For 6 films that contain molybdenum I calculated the density of states near the Fermi level and work function with PBE, using SIESTA 5.4.2. The results are in the table. The structures were relaxed beforehand with PBEsol, not with the method used here.

| crystal | crystal structure | film | DOS within 0.2 eV of the Fermi level (states/eV per atom) | work function (eV) |
|---|---|---|---|---|
| NiMo3(111) | Cu3Au type | 6.6 Å | 1.300 | 4.4 |
| TaWMo(110) | I4mm | 4.5 Å | 1.269 | 4.2 |
| TiMo2(010) | P2_1/m | 8.8 Å | 1.078 | 4.1 |
| OsMo(11-20) | WC type | 8.3 Å | 0.822 | 3.9 |
| W2Mo(10-10) | CdI2 type | 15.4 Å | 0.586 | 3.8 |
| HfMoN2(11-20) | P-6m2 | 7.3 Å | 0.547 | 3.6 |

There is no swap anywhere. The sequence by work function matches the sequence by density of states near the Fermi level entry for entry.